### Density of states near the Fermi level and defect formation energy of point defects in crystals that contain zirconium

Listed below are 17 point defects in crystals that contain zirconium with their density of states near the Fermi level and defect formation energy, all calculated in VASP 6.6.1 with r2SCAN.

<table>
<tr><th>crystal</th><th>crystal structure</th><th>defect</th><th>DOS within 0.4 eV of the Fermi level (states/eV per atom)</th><th>defect formation energy (eV)</th></tr>
<tr><td>ZrTi2C3</td><td>P-3m1</td><td>Zr vacancy, cell of 23 atoms</td><td>0.279</td><td>8.964</td></tr>
<tr><td>ZrTa4C5</td><td>C2/m</td><td>Ta vacancy (site 1 of 2), cell of 29 atoms</td><td>0.237</td><td>4.416</td></tr>
<tr><td>Zr3Ti3SiGe2</td><td>P-62m</td><td>Ge vacancy, cell of 26 atoms</td><td>0.664</td><td>4.323</td></tr>
<tr><td>Zr4Co7Si6</td><td>Im-3m</td><td>Zr vacancy, cell of 33 atoms</td><td>0.441</td><td>4.115</td></tr>
<tr><td>Zr2Ti3N5</td><td>C2/m</td><td>N vacancy (next to 2 Ti and 4 Zr), cell of 29 atoms</td><td>0.418</td><td>3.446</td></tr>
<tr><td>ZrTi2N3</td><td>I4/mmm</td><td>N vacancy (next to 5 Ti and 1 Zr), cell of 29 atoms</td><td>0.427</td><td>3.334</td></tr>
<tr><td>Zr2W2C3</td><td>R3m</td><td>W vacancy (site 1 of 2), cell of 27 atoms</td><td>0.324</td><td>3.312</td></tr>
<tr><td>ZrTiNbN3</td><td>Imm2</td><td>N vacancy (site 1 of 3), cell of 29 atoms</td><td>0.400</td><td>2.901</td></tr>
<tr><td>Zr4HfN5</td><td>I4/m</td><td>N interstitial, cell of 31 atoms</td><td>0.268</td><td>2.325</td></tr>
<tr><td>Zr3HfC3N</td><td>R3m</td><td>C vacancy (site 2 of 3), cell of 31 atoms</td><td>0.212</td><td>1.996</td></tr>
<tr><td>ZrHf3N4</td><td>Pmmm</td><td>Hf vacancy (site 1 of 2), cell of 31 atoms</td><td>0.275</td><td>1.909</td></tr>
<tr><td>Zr3C2</td><td>R-3c</td><td>C vacancy, cell of 29 atoms</td><td>0.599</td><td>1.762</td></tr>
<tr><td>Zr5TaGe4</td><td>P4/m</td><td>Ge interstitial, cell of 31 atoms</td><td>0.485</td><td>0.345</td></tr>
<tr><td>ZrTiN2</td><td>R-3m</td><td>Zr-on-Ti antisite, cell of 28 atoms</td><td>0.386</td><td>0.085</td></tr>
<tr><td>Zr2HfCN2</td><td>P3m1</td><td>Hf-on-Zr antisite (next to 3 C and 3 N), cell of 24 atoms</td><td>0.285</td><td>-0.110</td></tr>
<tr><td>ZrWSi</td><td>P-62m</td><td>Zr-on-W antisite, cell of 27 atoms</td><td>0.726</td><td>-0.293</td></tr>
<tr><td>Zr3N2</td><td>R-3c</td><td>B interstitial, cell of 31 atoms</td><td>0.405</td><td>-0.622</td></tr>
</table>

The density of states near the Fermi level does not follow the defect formation energy in any clear way here. The 3 crystals that contain silicon have a mean density of states near the Fermi level of 0.610 states/eV per atom. The others average 0.357 states/eV per atom. The density of states near the Fermi level ranges from 0.212 states/eV per atom for the C vacancy in Zr3HfC3N to 0.726 states/eV per atom for the Zr-on-W antisite in ZrWSi. Each defect is neutral, and its energy is for atoms exchanged with the pure elements.